The following table summarises effective hole mass and band gap for 20 crystals that contain beryllium. The values were computed in VASP 6.6.1 at the PBEsol level.

| crystal | structure | hole mass (mₑ) | band gap (eV) |
|---|---|---|---|
| Zn2BeHgTe4 | C2 | 0.19 | 0.93 |
| Li2BeSiO4 | C222_1 | 2.13 | 5.65 |
| BeAg2SnSe4 | I-4 | 0.18 | 0.36 |
| BeHgS2 | P3m1 | 0.35 | 0.76 |
| Zn3Be2Se4S | R3m | 0.34 | 1.98 |
| BeAl2C2 | P-3m1 | 0.51 | 0.95 |
| KBe2BH2O3 | R32 | 1.93 | 4.55 |
| Zn3BeSe4 | R3m | 0.28 | 1.65 |
| Mg2BeCd2Te5 | R3m | 0.28 | 1.41 |
| BeO | P4_2/mnm | 1.19 | 7.05 |
| Be2HgTe2Se | Imm2 | 0.22 | 0.80 |
| Be3HgS4 | P-43m | 0.54 | 2.30 |
| Be3CdTe4 | Cm | 0.35 | 1.65 |
| Zn3Be3Te2Se3S | P31m | 0.38 | 1.92 |
| MgBe3HgS5 | R3m | 0.75 | 1.37 |
| Be3CdTe3Se | Pmm2 | 0.29 | 2.00 |
| BeCd5SeS5 | Cm | 0.37 | 1.17 |
| Zn3BeS4 | R3m | 0.42 | 2.54 |
| Na2BeSiO4 | Pc | 3.27 | 4.52 |
| Be2Cd2TeSe3 | P3m1 | 0.31 | 1.11 |

Crystals with a larger band gap tend to have a larger effective hole mass as well, though not without exceptions. The tendency does not hold for Be3CdTe3Se compared with BeAl2C2. With band gap values of 2.00 eV and 0.95 eV, their effective hole masses are 0.29 mₑ and 0.51 mₑ, so the effective hole mass of Be3CdTe3Se is smaller. KBe2BH2O3 and Na2BeSiO4 have nearly the same band gap (4.55 eV and 4.52 eV) but clearly different values of the effective hole mass (1.93 mₑ and 3.27 mₑ). Values of the band gap range from 0.36 eV for BeAg2SnSe4 to 7.05 eV for BeO.